The table below lists formation energy and density for 11 crystals of space group P3m1. These are calculated values, obtained with PBEsol using the unnamed plane-wave code.

| crystal | formation energy (eV/atom) | density (g/cm³) |
|---|---|---|
| TaWC2 | 0.3058 | 12.278 |
| SiGe2Pb | 0.2702 | 6.062 |
| InTlSbN | 0.2427 | 8.184 |
| Si6Ge7Sn2C | 0.2352 | 4.499 |
| InNiCu | 0.1890 | 9.000 |
| Ga2In4Sb5N | 0.0862 | 5.789 |
| Zn5HgTe5Se | −0.3660 | 6.151 |
| CrW2MoN4 | −0.5145 | 12.543 |
| Al5InSbN5 | −0.8901 | 4.569 |
| Ta2WCN2 | −0.9059 | 15.364 |
| Li2BrCl | −1.7596 | 2.409 |

Looking at the density, the range runs from 2.409 g/cm³ for Li2BrCl up to 15.364 g/cm³ for Ta2WCN2. The formation energy does not say much about the density here. The two do not follow any clear pattern.

Keep in mind that these results say nothing about whether each crystal can be made. Some of them exist only on paper.